## Computed minimum direct gaps of selected crystals of space group P3m1

Using vdW-DF-cx in SIESTA 5.4.2, I worked out the minimum direct gaps for 10 crystals of space group P3m1, and these calculated values make up the table below. Prior to the calculations reported here, each structure was relaxed with PBEsol. The mean atomic mass in the table is not a calculated result, as it follows directly from the chemical formula.

| crystal | mean atomic mass (u) | minimum direct gap (eV) |
|---|---|---|
| Al4GaB7N12 | 17.56 | 2.8 |
| Al5Ga5C6N2 | 32.42 | 1.1 |
| YScAlN3 | 33.81 | 1.4 |
| Mg8Se3S5 | 36.98 | 2.8 |
| InAlN2 | 42.45 | 1.1 |
| Al3As2P | 43.63 | 2.3 |
| Al4GaIn7N12 | 47.89 | 0.6 |
| GaInP2 | 61.62 | 0.7 |
| Zn3Te2Se | 88.39 | 0.9 |
| Pb3Te2Se | 159.30 | 0.9 |

Taking the 3 crystals that contain indium on their own gives a mean minimum direct gap of 0.8 eV, while the rest of the table averages 1.7 eV. Crystals whose minimum direct gap is larger mostly turn out to have a lower mean atomic mass. Al3As2P goes against this. Its minimum direct gap is larger than that of Al5Ga5C6N2 (2.3 eV against 1.1 eV), yet its mean atomic mass is higher (43.63 u against 32.42 u).